# Computed band gaps for crystals of space group R32

Below are 7 crystals of space group R32. The columns give their band gaps. These values come from optB88-vdW calculations in SIESTA. A separate relaxation with r2SCAN gave the crystal structures. The mean atomic mass is not a calculated result. It follows from the formula.

```
crystal     mean atomic mass (u)  band gap (eV)
SrTiAl2O6                   28.5           1.89
SrZrAl2O6                   32.9           3.47
SrAl2SnO6                   35.6           0.77
SrHfAl2O6                   41.6           3.80
Ba6Ni5O15                   52.2           0.31
Cu5Sn                       72.7           0.00
Ba6Ni5Se15                  88.5           0.00
```

Only one element differs along SrTiAl2O6 1.89 eV, SrZrAl2O6 3.47 eV, SrHfAl2O6 3.80 eV. It moves down the periodic table within its group. The band gap goes up each time. The band gap mostly falls as the mean atomic mass grows. A few crystals may break this pattern. Compare SrHfAl2O6 with SrTiAl2O6. The mean atomic mass is higher for SrHfAl2O6, at 41.6 u against 28.5 u. The band gap of SrHfAl2O6, 3.80 eV, is nevertheless larger than that of SrTiAl2O6, 1.89 eV. Split the table by whether the crystals contain strontium. The 4 that do have a mean band gap of 2.48 eV. The rest have 0.10 eV. Some of these crystals exist only on paper. Whether all of them can be made is not shown by such calculations.